The table lists band gap, electron affinity and mean nearest-neighbour distance for 20 films that contain oxygen, calculated with PBE in VASP.

```
crystal,crystal structure,film,band gap (eV),electron affinity (eV),mean nearest-neighbour distance (Å)
SiO2(001),P4_12_12,10.6 Å,3.654,4.453,1.60
ScPO4(110),I4_1/amd,9.4 Å,4.096,3.749,1.65
SiGeO4(001),P2/c,7.0 Å,2.781,4.383,1.71
Li2CrO3(001),C2/c,9.3 Å,0.508,3.417,1.82
GeO2(100),rutile,9.0 Å,1.944,6.394,1.87
Ga3InO6(100),–,"12 Å, In at the surface",2.004,4.740,1.90
GaInO3(100),C2/m,19.4 Å,1.535,5.104,1.93
ZnO(110),zinc blende,11.5 Å,1.074,4.909,1.96
LuTaO4(010),Pc,5.1 Å,3.859,3.622,1.96
Cu3AuSO(11-20),R3m,13.1 Å,0.950,4.173,1.98
TaNO(010),P2_1/c,10.1 Å,0.654,2.594,1.99
CsLiTeO4(100),I-4,12.1 Å,2.680,3.971,2.01
ZrO2(100),P4_2/nmc,7.2 Å,3.512,2.486,2.02
ZrHfO4(010),Cmmm,13.8 Å,3.449,3.872,2.03
AgBiO2(110),Pmc2_1,7.0 Å,1.213,2.731,2.11
Mg3ZnO4(110),P4/mmm,4.3 Å,2.245,2.684,2.12
MgZnO2(110),P4/mmm,4.3 Å,1.181,3.478,2.13
Sr2ZrHfO6(100),I4/m,11.6 Å,3.852,2.099,2.13
Ba2HfO4(001),I4/mmm,20.3 Å,2.675,0.940,2.28
Sr2SO(11-20),R-3m,5.9 Å,1.470,2.365,2.59
```

The electron affinity ranges from 0.940 eV for Ba2HfO4(001) to 6.394 eV for GeO2(100). Crystals with a larger mean nearest-neighbour distance tend to have a smaller electron affinity, though not in every case. The comparison of ZnO(110) with ScPO4(110) runs against the tendency: the mean nearest-neighbour distance of ZnO(110) is larger (1.96 Å against 1.65 Å), whereas its electron affinity is larger (4.909 eV against 3.749 eV). Here, too, the tendency does not hold. For Cu3AuSO(11-20), the mean nearest-neighbour distance is larger than for Li2CrO3(001) (1.98 Å and 1.82 Å), whereas the electron affinity is larger (4.173 eV and 3.417 eV). The 3 crystals that contain hafnium have a mean electron affinity of 2.304 eV, compared with 3.838 eV for the others.